This table collects calculated change in volume per atom, distance to the site's neighbours and maximum gap near the Fermi level for 7 point defects in crystals that contain bismuth. The calculations used LDA and were carried out in SIESTA 5.4.2.

| crystal | crystal structure | defect | change in volume (%) | mean distance to neighbours (Å) | max. gap near the Fermi level (eV) |
|---|---|---|---|---|---|
| BiSbTeSe2 | R3m | 14.3% As | −1.5 | 2.9944 | 0.23 |
| CaMg2Bi2 | P-3m1 | Sn-doped, cell of 30 atoms | −0.6 | 2.9691 | 0.59 |
| YBi2SbS6 | Cm | 16.7% Br | 5.2 | 3.1231 | 0.72 |
| CuBiSCl2 | Cmcm | 25% Zn | 2.7 | 2.3801 | 0.75 |
| BiSBr | Pnma | 12.5% Pb | −0.5 | 2.9066 | 1.51 |
| SrBi2O4 | C2/m | Cd-doped, cell of 28 atoms | −2.0 | 2.2201 | 1.58 |
| Bi2BrClO2 | P4mm | Hf-doped, cell of 24 atoms | −0.7 | 2.0665 | 2.45 |

Of the crystals in the table, Hf-doped Bi2BrClO2 has the largest maximum gap near the Fermi level, at 2.45 eV, and BiSbTeSe2 with 14.3% As has the smallest maximum gap near the Fermi level, at 0.23 eV. The maximum gap near the Fermi level mostly decreases as the distance to the site's neighbours increases, with some exceptions. One exception is YBi2SbS6 with 16.7% Br compared with BiSbTeSe2 with 14.3% As. Its distance to the site's neighbours of 3.1231 Å exceeds the 2.9944 Å of BiSbTeSe2 with 14.3% As, while its maximum gap near the Fermi level of 0.72 eV is larger than the 0.23 eV of BiSbTeSe2 with 14.3% As.